I ran GFN1-xTB calculations in tblite for 18 crystals of space group Pm that contain carbon and collected their lattice parameter b, lattice parameter a and density in the table below.

```
crystal      b (Å)  a (Å)  density (g/cm³)
Si2GeC      3.6356   6.20            3.515
Si8Ge7C     3.9678   6.78            3.580
Si4Ge3C     3.7881   6.55            3.591
Si7SnC8     3.1725   5.52            3.712
TiSi8SnC10  3.1667   5.50            3.724
Si8GeSnC10  3.1789   5.53            3.852
Si5SnC6     3.1823   5.55            3.970
Si5Sn2C     3.7334   5.57            3.987
Si10GeSn4C  3.9679   6.71            3.994
Si5Ge3SnC3  3.6799   6.12            4.139
Si3Ge3SnC   3.7652   6.59            4.445
HfSi5C6     3.2265   5.61            4.501
TaSi8SnC10  3.1422   5.52            4.578
Si3Ge2PbC2  3.6901   5.23            5.352
SiGe10Sn4C  3.9752   7.08            5.528
Ge5Sn2C     4.0564   6.90            5.558
Ge8Sn3C     4.0423   7.20            5.738
HfTi5C3N3   3.0284   5.25            6.998
```

- Of all entries, Ge8Sn3C shows the largest lattice parameter a (7.20 Å), while Si3Ge2PbC2 shows the smallest lattice parameter a (5.23 Å).
- Lattice parameter a and lattice parameter b broadly move together. Most crystals with a larger lattice parameter a also have a larger lattice parameter b.
- I find that Si8GeSnC10 and Si3Ge2PbC2 break the tendency. Si8GeSnC10 has the larger lattice parameter a (5.53 Å to 5.23 Å), while its lattice parameter b, 3.1789 Å, is smaller than that of Si3Ge2PbC2, 3.6901 Å.
- The 11 crystals that contain germanium have a mean lattice parameter a of 6.44 Å. For the others the mean is 5.50 Å.